This table contains outward shift of the neighbours, defect formation energy, maximum shift of a host atom and density of states near the Fermi level of 10 germanium vacancies in crystals that contain carbon. The values come from PBE calculations run in GPAW 26.7.0.

| crystal | crystal structure | defect | mean outward shift of neighbours (Å) | defect formation energy (eV) | max. shift of a host atom (Å) | DOS within 0.4 eV of the Fermi level (states/eV per atom) |
|---|---|---|---|---|---|---|
| Si7Ge2C5 | Cm | Ge vacancy (site 1 of 2), cell of 27 atoms | -0.3 | 0.6 | 0.4 | 0.134 |
| Ge4SnC | P3m1 | Ge vacancy (next to 4 Ge), cell of 23 atoms | -0.6 | 0.2 | 1.9 | 0.317 |
| Si4Ge4SnC | Cm | Ge vacancy (site 1 of 4), cell of 29 atoms | -0.4 | 0.6 | 0.6 | 0.115 |
| Ge3C | P3m1 | Ge vacancy (site 2 of 6), cell of 31 atoms | -0.5 | -0.1 | 0.5 | 0.190 |
| Ge5C | C2/m | Ge vacancy (site 4 of 5), cell of 23 atoms | -0.4 | 1.3 | 0.7 | 0.258 |
| Si4Ge11C | Pm | Ge vacancy (site 7 of 11), cell of 31 atoms | 0.3 | 2.1 | 0.8 | 0.076 |
| Si3Ge3SnC | R3m | Ge vacancy (site 3 of 3), cell of 31 atoms | -0.1 | 2.7 | 0.5 | 0.100 |
| Si2Ge3C3 | P3m1 | Ge vacancy (site 2 of 3), cell of 31 atoms | -0.4 | -2.0 | 0.5 | 0.143 |
| Si4Ge3C | P-43m | Ge vacancy, cell of 31 atoms | -0.4 | 1.8 | 0.5 | 0.250 |
| Si4Ge2SnC3 | P3m1 | Ge vacancy (3-fold site), cell of 29 atoms | -0.5 | -0.8 | 0.5 | 0.160 |

Where the density of states near the Fermi level is higher, the outward shift of the neighbours is usually smaller. The Ge vacancy in Ge5C and the Ge vacancy in Si4Ge2SnC3 do not follow this tendency. The Ge vacancy in Ge5C has the higher density of states near the Fermi level (0.258 states/eV per atom against 0.160 states/eV per atom), but its outward shift of the neighbours is larger (-0.4 Å against -0.5 Å). The Ge vacancy in Si4Ge11C has the largest outward shift of the neighbours, at 0.3 Å. The Ge vacancy in Ge4SnC has the smallest, at -0.6 Å. The defects are neutral, and their energies refer to atoms exchanged with the pure elements.